Calculated density of states near the Fermi level, Young's modulus, Debye temperature and longitudinal speed of sound for crystals that contain arsenic

VASP 6.6.1 calculations with PBEsol gave the density of states near the Fermi level, Young's modulus, Debye temperature and longitudinal speed of sound of the 8 crystals that contain arsenic set out in the table.

\begin{tabular}{lrrrrr}
\hline
crystal & structure & DOS within 0.2 eV of the Fermi level (states/eV per atom) & Young's modulus (GPa) & elastic Debye temperature (K) & longitudinal speed of sound (km/s) \\
\hline
Ta2AsP & Imm2 & 0.135 & 287.3 & 402.9 & 5.463 \\
WAs2 & I4/mcm & 0.581 & 211.9 & 352.7 & 5.041 \\
Sc2AsO & R-3m & 0.441 & 170.8 & 492.7 & 6.530 \\
CaRu2As2 & I4/mmm & 0.302 & 158.1 & 369.7 & 5.189 \\
SrRu2As2 & I4/mmm & 0.342 & 119.9 & 309.4 & 4.351 \\
Mg2AsH & P4/mmm & 0.086 & 100.8 & 466.2 & 6.032 \\
Li2CuAs & P6\_3/mmc & 0.084 & 99.5 & 414.3 & 5.088 \\
AlInSbAs & Pmm2 & 0.399 & 69.9 & 256.0 & 4.301 \\
\hline
\end{tabular}

The highest longitudinal speed of sound in the table belongs to Sc2AsO (6.530 km/s), and the lowest to AlInSbAs (4.301 km/s). There is a general tendency in the table for a higher Debye temperature to go with a higher longitudinal speed of sound, although it does not hold for every pair. Li2CuAs goes against this: its Debye temperature is higher than that of Ta2AsP (414.3 K against 402.9 K), yet its longitudinal speed of sound is lower (5.088 km/s against 5.463 km/s).